The electron affinity, ionisation energy and minimum direct gap of 7 films with (010) faces were calculated with r2SCAN. The program was GPAW 26.7.0. The results are in the table. The structures used here come from an earlier relaxation with PBEsol.

| crystal | crystal structure | film | electron affinity (eV) | ionisation energy (eV) | minimum direct gap (eV) |
|---|---|---|---|---|---|
| YNbO4(010) | P2/c | 10.8 Å | 3.745 | 7.346 | 3.7 |
| CuAsS(010) | Pnma | 5.6 Å | 4.005 | 5.072 | 1.1 |
| AlGa2AsP2(010) | Imm2 | 7.8 Å | 4.186 | 5.599 | 1.9 |
| AlGa2As2P(010) | Imm2 | 11.9 Å | 4.203 | 5.462 | 1.8 |
| Ga2InP3(010) | Imm2 | 17.7 Å | 4.412 | 5.530 | 1.9 |
| Al2GaAs3(010) | Imm2 | 6.0 Å | 4.886 | 5.408 | 1.0 |
| ZnCdF4(010) | Cmmm | 14.0 Å | 5.090 | 8.386 | 3.3 |

As a rule, the minimum direct gap is larger in the crystals whose ionisation energy is higher. The rule is not strict. The trend has exceptions. One is Al2GaAs3(010). Its ionisation energy is 5.408 eV, above the 5.072 eV of CuAsS(010). But its minimum direct gap, 1.0 eV, is smaller than the 1.1 eV of CuAsS(010). The mean minimum direct gap is 1.4 eV for the 4 crystals that contain arsenic. For the others it is 3.0 eV.